Table of density and minimum optical phonon frequency for crystals of three elements

We calculated the density and minimum optical phonon frequency of 12 crystals of three elements with PET-MAD-S 1.6 in UPET 0.3.1. The table reports the results.

```
crystal               density (g/cm³)  min. optical phonon at Γ (cm⁻¹)
TaNbSi2 (P-6m2)                  6.59                            62.92
CaSbBr (Fdd2)                    4.22                           -45.35
Ta4V3C7 (R-3m)                  11.17                            61.66
Zr3TiN4 (P4/mmm)                 6.75                           120.99
Sr2ZnP2 (I4/mmm)                 3.40                            58.36
Nb2SiC (R-3m)                    6.67                           177.86
MgHgSe2 (P3m1)                   5.66                            40.66
CuAuSn2 (Pnnm)                   9.91                            31.38
Sc3InN4 (P4/mmm)                 5.46                           129.99
BaIBr (half-Heusler)             4.41                            77.00
Al4CuRh (I422)                   5.04                           140.13
PtSnTe4 (Imma)                   7.22                            45.00
```

At 11.17 g/cm³, the density of Ta4V3C7 is the highest in the table. At the other end stands Sr2ZnP2, with 3.40 g/cm³. Within this set, knowing the minimum optical phonon frequency of a crystal says little about its density. A negative frequency in this table stands for an imaginary mode. The presence of an imaginary mode means that this form of the structure is not stable.